Calculations with revPBE+D3(BJ) in CP2K 2026.2 gave the density of states near the Fermi level, volume per atom and Fermi velocity of the 10 crystals of two elements listed here. Mean atomic masses were taken from the formulas and did not come from the calculations.

```json
[
  {"crystal": "TeSe", "structure": "zinc blende", "DOS within 0.2 eV of the Fermi level (states/eV per atom)": 0.98, "volume per atom (Å³)": 36.558, "mean atomic mass (u)": 103.29, "mean Fermi velocity (×10⁵ m/s)": 4.69},
  {"crystal": "AlP", "structure": "rock salt", "DOS within 0.2 eV of the Fermi level (states/eV per atom)": 0.30, "volume per atom (Å³)": 15.186, "mean atomic mass (u)": 28.98, "mean Fermi velocity (×10⁵ m/s)": 6.63},
  {"crystal": "AlAs", "structure": "rock salt", "DOS within 0.2 eV of the Fermi level (states/eV per atom)": 0.37, "volume per atom (Å³)": 17.389, "mean atomic mass (u)": 50.95, "mean Fermi velocity (×10⁵ m/s)": 7.64},
  {"crystal": "InSb", "structure": "Pmmn", "DOS within 0.2 eV of the Fermi level (states/eV per atom)": 0.57, "volume per atom (Å³)": 27.324, "mean atomic mass (u)": 118.29, "mean Fermi velocity (×10⁵ m/s)": 8.27},
  {"crystal": "MgB2", "structure": "P6/mmm", "DOS within 0.2 eV of the Fermi level (states/eV per atom)": 0.23, "volume per atom (Å³)": 9.235, "mean atomic mass (u)": 15.31, "mean Fermi velocity (×10⁵ m/s)": 8.63},
  {"crystal": "BN", "structure": "WC type", "DOS within 0.2 eV of the Fermi level (states/eV per atom)": 0.21, "volume per atom (Å³)": 5.738, "mean atomic mass (u)": 12.41, "mean Fermi velocity (×10⁵ m/s)": 8.87},
  {"crystal": "AlSb", "structure": "rock salt", "DOS within 0.2 eV of the Fermi level (states/eV per atom)": 0.52, "volume per atom (Å³)": 22.410, "mean atomic mass (u)": 74.37, "mean Fermi velocity (×10⁵ m/s)": 9.15},
  {"crystal": "AuHg3", "structure": "Cu3Au type", "DOS within 0.2 eV of the Fermi level (states/eV per atom)": 0.38, "volume per atom (Å³)": 20.773, "mean atomic mass (u)": 199.69, "mean Fermi velocity (×10⁵ m/s)": 9.71},
  {"crystal": "InAg3", "structure": "Cu3Au type", "DOS within 0.2 eV of the Fermi level (states/eV per atom)": 0.28, "volume per atom (Å³)": 17.520, "mean atomic mass (u)": 109.61, "mean Fermi velocity (×10⁵ m/s)": 12.74},
  {"crystal": "ZnAg", "structure": "P4/mmm", "DOS within 0.2 eV of the Fermi level (states/eV per atom)": 0.24, "volume per atom (Å³)": 14.896, "mean atomic mass (u)": 86.62, "mean Fermi velocity (×10⁵ m/s)": 14.62}
]
```

- Of all entries, the density of states near the Fermi level of TeSe was highest (0.98 states/eV per atom), and that of BN was lowest (0.21 states/eV per atom).
- As a tendency, the density of states near the Fermi level was higher for crystals with a larger volume per atom.
- InAg3 was an exception when compared with AlP. Its volume per atom was larger, 17.520 Å³ against 15.186 Å³, and yet its density of states near the Fermi level was lower, 0.28 states/eV per atom against 0.30 states/eV per atom.
- For AlP 0.30 states/eV per atom, AlAs 0.37 states/eV per atom, AlSb 0.52 states/eV per atom, in which one element moved down its group, the density of states near the Fermi level went up at every step.